**Crystals of space group I4_1/a and their calculated maximum atomic spin moment and band gap on the k-point mesh**

For this part of the work we calculated the maximum atomic spin moment and band gap on the k-point mesh of 6 crystals of space group I4_1/a, using r2SCAN as implemented in VASP, and the results are collected in the table below. Structural relaxation had already been carried out with PBE+U before these values were calculated. Gaps under 0.1 eV are given as zero. No calculation stands behind the mean atomic mass, which we obtained from the formula of each crystal.

<table>
<tr><th>crystal</th><th>max. spin moment of an atom (μB)</th><th>mean atomic mass (u)</th><th>gap on the k-point mesh (eV)</th></tr>
<tr><td>MgV2O4</td><td>1.9</td><td>27.2</td><td>0.0</td></tr>
<tr><td>ScFe2O4</td><td>3.6</td><td>31.5</td><td>0.0</td></tr>
<tr><td>V2CdO4</td><td>1.9</td><td>39.8</td><td>0.6</td></tr>
<tr><td>CdCoF4</td><td>2.8</td><td>41.2</td><td>1.7</td></tr>
<tr><td>BiVO4</td><td>0.0</td><td>54.0</td><td>2.4</td></tr>
<tr><td>MnPbF4</td><td>4.6</td><td>56.4</td><td>3.8</td></tr>
</table>

In most cases, the crystals whose band gap on the k-point mesh is larger are also those whose mean atomic mass is higher.